The 9 crystals that contain yttrium in this table are compared by density and formation energy. The calculations used MACE-MPA-0+D3(BJ) and were run in MACE 0.3.16.

| crystal | structure | density (g/cm³) | formation energy (eV/atom) |
|---|---|---|---|
| Y2GaInS6 | P-6m2 | 3.94 | −1.3706 |
| Y4S5O | Cm | 4.10 | −2.4248 |
| Y3AlO6 | Cm | 4.54 | −3.5124 |
| YAlSe3 | R32 | 4.88 | −1.2774 |
| YTiAl2O6 | Imm2 | 4.91 | −3.2481 |
| YSc9Ga2N12 | C2/m | 4.94 | −1.7292 |
| Y4As2O3 | P-6m2 | 5.37 | −2.4043 |
| YSc2Al2InN6 | C2 | 5.41 | −1.3350 |
| Y2ZrPbO6 | R32 | 6.37 | −2.9508 |

No crystal in the table exceeds the density of Y2ZrPbO6, which is 6.37 g/cm³, and none falls below that of Y2GaInS6, which is 3.94 g/cm³. Here the density and the formation energy do not vary together in any recognizable way. Similar densities do not imply similar formation energies. YTiAl2O6 has a density of 4.91 g/cm³ and YSc9Ga2N12 one of 4.94 g/cm³, yet their formation energies are −3.2481 eV/atom and −1.7292 eV/atom.